**Effective hole mass, electronic permittivity and static permittivity for a set of crystals of space group P3m1**

Here are the effective hole mass, electronic permittivity and static permittivity I calculated for 7 crystals of space group P3m1, using PBE as implemented in VASP.

| crystal | hole mass (mₑ) | electronic relative permittivity | static relative permittivity |
|---|---|---|---|
| Al5GaP6 | 0.33 | 8.530 | 10.81 |
| ZnPbS2 | 0.61 | 7.074 | 10.88 |
| Si7SnC8 | 0.62 | 7.488 | 10.99 |
| ScGaInN3 | 0.65 | 9.737 | 56.09 |
| CaZnSe2 | 0.67 | 5.709 | 9.90 |
| YScO3 | 0.92 | 4.756 | 24.54 |
| KTiTlF6 | 2.05 | 2.649 | 20.38 |

The electronic permittivity and the effective hole mass broadly run against each other here, so that a higher electronic permittivity usually comes with a smaller effective hole mass. Not every pair fits, though. ScGaInN3 has an electronic permittivity of 9.737 and ZnPbS2 one of 7.074, so ScGaInN3 is the one with the higher electronic permittivity, and still its effective hole mass of 0.65 mₑ is larger than the 0.61 mₑ of ZnPbS2.